Calculations with MACE-MPA-0 in MACE have now been completed for 20 crystals of two elements, and the table presents the resulting mean nearest-neighbour distance, density and formation energy. The column for mean atomic mass requires no calculation, since it is determined by the formula.

| crystal | mean nearest-neighbour distance (Å) | density (g/cm³) | mean atomic mass (u) | formation energy (eV/atom) |
|---|---|---|---|---|
| YMg2 (cubic Laves) | 3.2092 | 2.89 | 46 | −0.0914 |
| Sb2Te3 (Immm) | 3.0740 | 6.45 | 125 | −0.0342 |
| Ba3P (P6_3/mcm) | 3.1383 | 3.29 | 111 | −0.5739 |
| CO2 (R32) | 1.4040 | 2.56 | 15 | −0.9612 |
| YCo2 (cubic Laves) | 2.6838 | 7.43 | 69 | −0.1750 |
| Ni3Sb (Fm-3m) | 2.5627 | 9.54 | 74 | −0.1069 |
| BeAl (CsCl type) | 2.5183 | 2.43 | 18 | 0.3018 |
| NbN (wurtzite) | 1.9691 | 6.85 | 53 | −0.7723 |
| ZrCo (CsCl type) | 2.7657 | 7.66 | 75 | −0.2826 |
| Si7Ge (R3) | 2.3537 | 2.98 | 34 | 0.1463 |
| Si3C (C2) | 1.9480 | 2.59 | 24 | 0.4274 |
| NbCo2 (cubic Laves) | 2.5203 | 9.14 | 70 | −0.1551 |
| Al2Ni (Immm) | 2.5406 | 4.69 | 38 | −0.3809 |
| WMo2 (CdI2 type) | 2.7346 | 13.16 | 125 | −0.0021 |
| HfW2 (cubic Laves) | 2.8534 | 16.32 | 182 | −0.1764 |
| ZrNi2 (cubic Laves) | 2.5985 | 8.26 | 70 | −0.4148 |
| Ti2Ga (P6_3/mmc) | 2.6585 | 5.64 | 55 | −0.4230 |
| NbO2 (I4_1/a) | 1.9834 | 5.66 | 42 | −2.6140 |
| Ta3C2 (P6_3/mmc) | 2.1586 | 14.23 | 113 | −0.4233 |
| HfS2 (fluorite) | 2.7001 | 6.65 | 81 | −1.2568 |

At the upper end of the range, Si3C reaches a formation energy of 0.4274 eV/atom. At the lower end stands NbO2, with −2.6140 eV/atom. No clear relation between mean nearest-neighbour distance and formation energy is apparent in this table. For Si3C and NbO2, the mean nearest-neighbour distances agree closely, at 1.9480 Å and 1.9834 Å, whereas the formation energies, 0.4274 eV/atom and −2.6140 eV/atom, are clearly distinct.